Table of volume per atom and density for crystals of two elements

The table lists the volume per atom and density of 8 crystals of two elements, calculated with PET-OMAD-S in UPET. Note on the mass column: these values follow from the formulas and are not calculated results.

```
crystal  structure  volume per atom (Å³)  mean atomic mass (u)  density (g/cm³)
MoS3     ReO3 type                 24.86                  48.0             3.21
AgSe          Cccm                 24.46                  93.4             6.34
Sc2C         P-3m1                 17.55                  34.0             3.21
WMo           C2/m                 15.53                 139.9            14.96
WO3         P4/ncc                 13.66                  58.0             7.04
PdF4        I4_1md                 12.77                  36.5             4.74
Si2C          P3m1                 12.70                  22.7             2.97
W3N8          Cmmm                 12.04                  60.3             8.32
```

No clear connection between the mean atomic mass and the volume per atom can be read from this table.